**Computed effective electron mass, volume per atom, effective hole mass and density for crystals that contain gallium**

Calculations with PBE in VASP provided the effective electron mass, volume per atom, effective hole mass and density of 9 crystals that contain gallium, which are listed in the table below.

```
crystal     structure  electron mass (mₑ)  volume per atom (Å³)  hole mass (mₑ)  density (g/cm³)
YGa6InN8        P-42m                0.14                 13.04           1.372              5.8
YAlGaN3          P2_1                0.69                 13.08           1.353              4.8
GaBiO3            R32                0.45                 13.40           1.222              8.1
AlGa4N5            Cm                0.18                 11.54           0.411              5.4
AlGaIn2N4          Pm                0.09                 13.57           0.263              5.8
AlGa2AsP2        Imm2                0.11                 21.75           0.210              3.9
Al5GaAs6         P3m1                0.09                 23.58           0.206              3.8
Al5Ga3As8          Cm                0.07                 23.62           0.150              4.1
Ga2In4AsP5         Pm                0.04                 24.95           0.095              4.6
```

With 24.95 Å³, the volume per atom of Ga2In4AsP5 is the largest in the table. That of AlGa4N5, 11.54 Å³, is the smallest. For most pairs of crystals, the one with the larger effective hole mass has the smaller volume per atom. One counterexample is YAlGaN3, whose effective hole mass of 1.353 mₑ is larger than that of AlGa4N5 (0.411 mₑ). Its volume per atom of 13.08 Å³ is nevertheless larger than the 11.54 Å³ found for AlGa4N5.